# Band gap and mean nearest-neighbour distance of crystals of space group Pnma

The table lists band gap and mean nearest-neighbour distance for 9 crystals of space group Pnma, calculated with LDA in CP2K. Mean atomic mass is fixed by the formula and is not a calculated quantity.

```
crystal   mean atomic mass (u)  band gap (eV)  mean nearest-neighbour distance (Å)
MnB                      32.87            0.0                                1.949
CuPS                     42.19            0.0                                2.142
CoP                      44.95            0.0                                2.163
Co2P                     49.61            0.0                                2.145
GeS                      52.34            0.8                                2.420
LaInO3                   60.35            2.8                                2.195
InBiO3                   74.36            2.4                                2.172
CdBiS2Cl                 84.19            1.8                                2.590
K2Te3                    92.20            0.5                                3.088
```

As a tendency, mean atomic mass is higher in crystals whose mean nearest-neighbour distance is larger. One exception: GeS, with mean nearest-neighbour distance 2.420 Å, has a mean atomic mass of 52.34 u, while InBiO3, with mean nearest-neighbour distance 2.172 Å, has 74.36 u. So GeS has the larger mean nearest-neighbour distance but its mean atomic mass is lower. Band gaps from LDA are usually underestimated relative to measurement.